### Calculated mean nearest-neighbour distance, formation energy and density for crystals of space group P-62m

The values in the table are computed ones: the mean nearest-neighbour distance, formation energy and density of 10 crystals of space group P-62m, from PET-MAD-S 1.6 runs in UPET.

\begin{tabular}{lrrr}
\hline
crystal & mean nearest-neighbour distance (Å) & formation energy (eV/atom) & density (g/cm³) \\
\hline
Mg5Pb & 3.1976 & -0.037 & 3.88 \\
Mg2Sn & 3.1042 & -0.051 & 4.03 \\
Rb5AgSe3 & 3.0739 & -1.005 & 3.49 \\
Rb5AuSe3 & 3.0611 & -0.988 & 3.84 \\
K5AgSe3 & 2.9840 & -1.029 & 2.74 \\
Rb5CuSe3 & 2.9787 & -1.010 & 3.35 \\
CaAgP & 2.7662 & -0.880 & 4.96 \\
Pd2As & 2.5318 & -0.364 & 10.14 \\
TaC & 2.1428 & -0.306 & 13.15 \\
BaBPF10 & 1.6075 & -3.327 & 3.18 \\
\hline
\end{tabular}

In the density column the two ends are TaC and K5AgSe3: TaC has the highest density with 13.15 g/cm³, and K5AgSe3 the lowest density with 2.74 g/cm³. A higher formation energy is usually found in the crystals with a higher density, although not in every case. An example that breaks the trend is Pd2As, which has a higher density than Mg5Pb (10.14 g/cm³ and 3.88 g/cm³) but a formation energy that is lower (−0.364 eV/atom and −0.037 eV/atom). The mean density is 3.35 g/cm³ among the 4 crystals that contain selenium and 6.56 g/cm³ among the rest. The series Rb5CuSe3 3.35 g/cm³, Rb5AgSe3 3.49 g/cm³, Rb5AuSe3 3.84 g/cm³ replaces one element by the one below it in its group, and the density goes up every time.